# Sheets that contain molybdenum and their energy above the bulk, mean nearest-neighbour distance, layer spacing and minimum direct gap

The following table gives calculated values for the energy above the bulk, mean nearest-neighbour distance, layer spacing and minimum direct gap of 16 sheets that contain molybdenum. All values come from PBE+D3(BJ) calculations performed in the unnamed plane-wave code.

| crystal | form | energy above the bulk (J/m²) | mean nearest-neighbour distance (Å) | layer spacing (Å) | minimum direct gap (eV) |
|---|---|---|---|---|---|
| WMoO4 | 5 layers | 0.5 | 2.030 | 4.9981 | 1.42 |
| Re2WMo2S10 | 2 layers | 0.5 | 2.381 | 6.0160 | 0.36 |
| NbReMoS6 | 2 layers | 0.6 | 2.400 | 6.0378 | 1.21 |
| MoSeS | 3 layers | 0.6 | 2.440 | 6.2255 | 1.33 |
| MoS2 | 5 layers | 0.6 | 2.400 | 6.0076 | 1.45 |
| WMoS4 | 4 layers | 0.6 | 2.403 | 6.0306 | 1.49 |
| W4MoS10 | 2 layers | 0.6 | 2.406 | 6.0543 | 1.60 |
| W2MoS6 | 3 layers | 0.6 | 2.404 | 6.0420 | 1.44 |
| WMo2S6 | 3 layers | 0.6 | 2.402 | 6.0245 | 1.00 |
| W2MoSeS5 | 2 layers | 0.6 | 2.417 | 6.1185 | 1.58 |
| Mo3Se5S | 2 layers | 0.6 | 2.484 | 6.3240 | 1.34 |
| MoSe2 | 4 layers | 0.6 | 2.527 | 6.3752 | 1.48 |
| WMoSe2S2 | 5 layers | 0.6 | 2.444 | 6.2776 | 1.25 |
| WMoTe4 | 4 layers | 0.6 | 2.740 | 6.7711 | 0.86 |
| WMoSe4 | 4 layers | 0.6 | 2.530 | 6.3952 | 1.17 |
| WMoSe3S | 4 layers | 0.6 | 2.468 | 6.3350 | 0.66 |

The energy above the bulk and the minimum direct gap show no evident connection across these crystals.